Below are mean nearest-neighbour distance, maximum atomic spin moment and density of 16 crystals that contain nickel. All values were calculated with PBE in VASP 6.6.1.

```
crystal	structure	mean nearest-neighbour distance (Å)	max. spin moment of an atom (μB)	density (g/cm³)
Co3Ni2Ru	P3m1	2.4860	1.710	9.52
FeNiPt2	R3m	2.5703	2.882	15.16
CoNi2Pd	Cmmm	2.5767	1.862	9.65
NdCoNi2B4	Pm	1.9948	2.850	7.15
FeCo2NiPt4	P-4m2	2.6093	2.927	15.48
CoNiPd2	P4/mmm	2.6374	1.961	10.33
NiAu2Pd2Pt3	Fmm2	2.7390	0.834	16.58
Co3Ni3Sn2	Pmm2	2.5519	1.287	9.42
FeNi	P2/m	2.4927	2.651	8.39
Mn3Ga4Ni9	P4/mmm	2.5181	3.383	8.37
MnGaNiPt	F-43m	2.6156	3.605	11.40
NiCu	P3m1	2.5039	0.456	8.93
Mn3CoNi2P3	Amm2	2.2502	2.633	7.04
KNiP3O9	R3	1.6586	1.654	2.61
Li3Ni2SbO6	C2/c	2.0082	1.534	5.00
MnInNi2	P4_2/mmc	2.5795	3.702	8.47
```

Between the maximum atomic spin moment and the mean nearest-neighbour distance of these crystals no clear connection appears. PBE usually gives volumes slightly larger than measured, and so densities slightly too low.